**Maximum atomic spin moment and density of states near the Fermi level of crystals of the Cu3Au type**

For 10 crystals of the Cu3Au type, we calculated the maximum atomic spin moment and density of states near the Fermi level. The calculations used PBE and were carried out in GPAW. These calculations start from structures relaxed with PBEsol.

```
crystal  max. spin moment of an atom (μB)  DOS within 0.2 eV of the Fermi level (states/eV per atom)
Co3Ir                               1.234                                                        1.5
CoPd3                               1.999                                                        1.5
Fe3Ni                               1.878                                                        1.4
Fe3Pt                               2.554                                                        1.1
Mn3Pt                               0.585                                                        1.1
FePt3                               3.167                                                        1.1
CoCu3                               1.316                                                        1.0
GaNi3                               0.270                                                        0.9
AlNi3                               0.251                                                        0.9
MnPt3                               3.619                                                        0.8
```

Split the table in two. The 3 crystals that contain cobalt average 1.3 states/eV per atom in density of states near the Fermi level, and the remaining ones average 1.0 states/eV per atom. There is no clear link between the density of states near the Fermi level and the maximum atomic spin moment in these crystals.